For a first look at crystals of space group I4/mmm, the table shows the Fermi velocity and density of states near the Fermi level of 6 of them, as calculated with LDA in CP2K. One column is different from the rest: the mean atomic mass follows from the formula and is not a calculated result.

| crystal | mean atomic mass (u) | mean Fermi velocity (×10⁵ m/s) | DOS within 0.2 eV of the Fermi level (states/eV per atom) |
|---|---|---|---|
| Mn3Ni | 56 | 2.894 | 1.208 |
| Fe3Ni | 57 | 2.900 | 1.007 |
| TiGa3 | 64 | 5.730 | 0.341 |
| Cu3Ge | 66 | 8.770 | 0.249 |
| Cu3Sn | 77 | 10.061 | 0.226 |
| Cu3Si | 55 | 9.137 | 0.221 |

The Fermi velocity and the density of states near the Fermi level tend to move in opposite directions: where the Fermi velocity is higher, the density of states near the Fermi level is mostly lower. Here is one case that does not fit: the Fermi velocity is 10.061 ×10⁵ m/s for Cu3Sn and 9.137 ×10⁵ m/s for Cu3Si, while the density of states near the Fermi level is 0.226 states/eV per atom for Cu3Sn and 0.221 states/eV per atom for Cu3Si, so Cu3Sn has the higher density of states near the Fermi level of the two. For Cu3Si 9.137 ×10⁵ m/s, Cu3Ge 8.770 ×10⁵ m/s, Cu3Sn 10.061 ×10⁵ m/s, where one element moves down its group and the rest stays the same, the Fermi velocity does not follow a single direction.